The workflow computed density of states near the Fermi level, net spin moment per atom and degree of spin polarisation near the Fermi level for 6 crystals of space group R-3m. It used LDA as the method and Quantum ESPRESSO as the program. The results are collected in the following table. The mean atomic mass is fixed by the composition. The calculations play no part in it.

```
crystal   DOS within 0.2 eV of the Fermi level (states/eV per atom)  net moment per atom (μB)  degree of spin polarisation (%)  mean atomic mass (u)
NbCrN2                                                          0.5                      0.42                                8                  43.2
MnW3                                                            0.8                      0.28                               31                 151.6
Ga2Fe4Co                                                        0.8                      1.09                               19                  60.3
MnCdTeSe                                                        0.5                      0.83                                6                  93.5
In2Fe4Co                                                        0.7                      1.37                               17                  73.1
Al2Fe4Co                                                        0.8                      0.98                               43                  48.0
```

For Al2Fe4Co, the degree of spin polarisation near the Fermi level is 43 %. No other crystal in the table reaches this value. At the other end, MnCdTeSe has the lowest degree of spin polarisation near the Fermi level, 6 %. Sorting by degree of spin polarisation near the Fermi level gives a rough picture of the density of states near the Fermi level. Crystals with a higher degree of spin polarisation near the Fermi level mostly also have a higher density of states near the Fermi level.